Calculations with PBE+D3(BJ) in GPAW supply the minimum direct gap, ionisation energy and electron affinity of 12 films with (11-20) faces, which the following table sets side by side. All calculations start from crystal structures that PBEsol has already relaxed.

| crystal | crystal structure | film | minimum direct gap (eV) | ionisation energy (eV) | electron affinity (eV) |
|---|---|---|---|---|---|
| Zn2CdSe2S(11-20) | P3m1 | 10.1 Å | 1.74 | 5.74 | 3.999 |
| MgZnSe2(11-20) | R3m | 6.1 Å | 2.34 | 5.82 | 3.481 |
| AlGaSbP(11-20) | P3m1 | 4.1 Å | 1.70 | 5.44 | 3.846 |
| GaInN2(11-20) | P3m1 | 10.1 Å | 0.79 | 5.38 | 4.597 |
| Cd2SeS(11-20) | P3m1 | 8.4 Å | 1.81 | 6.00 | 4.191 |
| ZnPbPN(11-20) | P3m1 | 3.8 Å | 0.70 | 5.33 | 4.718 |
| BaPbH6(11-20) | R-3m | 7.2 Å | 0.78 | 4.78 | 4.136 |
| AlInP2(11-20) | R3m | 6.0 Å | 0.59 | 5.35 | 4.766 |
| GaInP2(11-20) | R3m | 4.0 Å | 2.14 | 5.43 | 3.514 |
| ZnCdSeS(11-20) | R3m | 10.0 Å | 1.66 | 5.70 | 4.035 |
| SnGeSiC(11-20) | P3m1 | 3.7 Å | 0.79 | 4.70 | 3.937 |
| GaAlSb2(11-20) | R3m | 4.3 Å | 1.49 | 4.77 | 3.513 |

Where the ionisation energy is higher, the minimum direct gap tends to be larger too. With an ionisation energy of 5.35 eV, AlInP2(11-20) outranks SnGeSiC(11-20) at 4.70 eV. Its minimum direct gap, however, comes out smaller: 0.59 eV for AlInP2(11-20) against 0.79 eV for SnGeSiC(11-20).